Computed lattice parameter b, effective electron mass, volume per atom and minimum direct gap for crystals of space group P2_1/m

The entries in the table are the lattice parameter b, effective electron mass, volume per atom and minimum direct gap of 6 crystals of space group P2_1/m, computed with PBE+D3(BJ) in the unnamed code.

```
crystal,b (Å),electron mass (mₑ),volume per atom (Å³),minimum direct gap (eV)
ZnSn2O3,4.053,0.341,17.33,0.9
BiSbS3,3.944,0.206,24.79,0.5
Ga3InSe4,3.828,0.100,25.72,0.6
MgSnO2,3.516,0.633,15.78,2.4
CdSnO2,3.511,0.421,17.12,1.0
ZnSnO2,3.436,0.396,15.05,1.5
```

Crystals with a larger lattice parameter b tend to have a larger volume per atom as well, although the trend is not without exceptions. An exception is found in ZnSn2O3 and Ga3InSe4, where the crystal with the larger lattice parameter b, ZnSn2O3 (4.053 Å against 3.828 Å), has the smaller volume per atom, 17.33 Å³ against 25.72 Å³. The largest lattice parameter b in the table belongs to ZnSn2O3 (4.053 Å), the smallest to ZnSnO2 (3.436 Å).